### Computed ionisation energy, electron affinity and band gap of films with (100) faces that contain oxygen

Calculations with VASP 6.6.1 at the r2SCAN level supply the ionisation energy, electron affinity and band gap of the 7 films with (100) faces that contain oxygen assembled in the table. All crystals were first relaxed at the PBE level, and these structures were then used throughout.

```
crystal	crystal structure	film	ionisation energy (eV)	electron affinity (eV)	band gap (eV)
SnO2(100)	rutile	12.1 Å	8.46	6.57	1.9
TiSiO4(100)	Cmmm	12.6 Å	7.98	6.25	1.7
ZnSnO3(100)	C2/m	12.6 Å	6.43	5.29	1.1
Hf2SeO3(100)	–	10 Å, Se at the surface	6.00	4.76	1.2
Si3GeO8(100)	Cmmm	9.1 Å	8.14	4.61	3.5
Al2CO(100)	Ima2	7.9 Å	5.01	4.35	0.7
HfO2(100)	Pca2_1	10.5 Å	7.38	2.81	4.6
```

On the whole, the ionisation energy and the band gap rise together: where the ionisation energy is higher, the band gap is usually larger too. A counterexample is provided by SnO2(100), whose ionisation energy is higher than that of HfO2(100) (8.46 eV against 7.38 eV) while its band gap is smaller (1.9 eV against 4.6 eV). At one end of the range of band gaps stands HfO2(100) with 4.6 eV, at the other Al2CO(100) with 0.7 eV.